Point defects in crystals that contain hydrogen: maximum gap near the Fermi level and maximum shift of a host atom

Below you will find 11 point defects in crystals that contain hydrogen. Their maximum gap near the Fermi level and maximum shift of a host atom were computed with PBEsol in VASP.

```
crystal     crystal structure                                       defect  max. gap near the Fermi level (eV)  max. shift of a host atom (Å)
Ba2H3NO6                P-62m    O vacancy (3-fold site), cell of 23 atoms                                2.64                           0.19
NaCaSiHO4                P2_1            Na interstitial, cell of 33 atoms                                4.36                           1.27
Mg2FeH6                 Fm-3m                  H vacancy, cell of 35 atoms                                0.25                           0.09
NaH                 rock salt                  H vacancy, cell of 31 atoms                                1.96                           0.06
LiSrH3       cubic perovskite                 Li vacancy, cell of 39 atoms                                1.53                           0.06
Mg3H3N                  Pm-3m                  H vacancy, cell of 55 atoms                                1.67                           0.03
LiAlH4                 I4_1/a                 Li vacancy, cell of 59 atoms                                3.47                           0.18
LiH2N                     I-4  Li vacancy (14-fold site), cell of 31 atoms                                2.87                           0.50
CaMg3H8                  Immm   Mg vacancy (site 2 of 2), cell of 23 atoms                                1.70                           0.82
CaH12Br2O6               P321            Br interstitial, cell of 43 atoms                                2.96                           2.80
NaHO                   P2_1/m             H interstitial, cell of 25 atoms                                2.35                           0.93
```

On the whole, a larger maximum gap near the Fermi level goes with a larger maximum shift of a host atom in this table. Expect some exceptions. Not every pair follows this. For the Li vacancy in LiAlH4 the maximum gap near the Fermi level is 3.47 eV and the maximum shift of a host atom is 0.18 Å. For the H interstitial in NaHO they are 2.35 eV and 0.93 Å. So the larger maximum gap near the Fermi level here comes with the smaller maximum shift of a host atom.